Calculated maximum zone-centre phonon frequency without LO shift and transverse speed of sound of crystals that contain tin

Below are the maximum zone-centre phonon frequency without LO shift and transverse speed of sound of 10 crystals that contain tin. All values come from calculations with PET-OMat-S in UPET.

| crystal | structure | max. phonon at Γ, no LO shift (cm⁻¹) | transverse speed of sound (km/s) |
|---|---|---|---|
| Cd2SiSnP4 | I-4 | 437 | 2.76 |
| Si3GeSn2 | Imm2 | 425 | 2.60 |
| Sn3P4 | P6_3/m | 355 | 1.92 |
| TiSnSe2S2 | Cm | 351 | 2.10 |
| FeNiSn2 | P6/mmm | 262 | 2.39 |
| HfTiNi2Sn2 | Pmn2_1 | 259 | 2.84 |
| NiAuSn | I4/mmm | 189 | 1.53 |
| NiCuSn3 | P3m1 | 173 | 1.09 |
| CuAgPdSn | Pmmm | 172 | 1.76 |
| In4Au3Sn2 | P3m1 | 125 | 1.29 |

The maximum zone-centre phonon frequency without LO shift ranges from 125 cm⁻¹ for In4Au3Sn2 to 437 cm⁻¹ for Cd2SiSnP4. Taken over the whole table, a higher transverse speed of sound is mostly found together with a higher maximum zone-centre phonon frequency without LO shift. With a maximum zone-centre phonon frequency without LO shift of 355 cm⁻¹, Sn3P4 exceeds HfTiNi2Sn2 (259 cm⁻¹) in this respect, yet the transverse speed of sound of Sn3P4, 1.92 km/s, is lower than that of HfTiNi2Sn2, 2.84 km/s.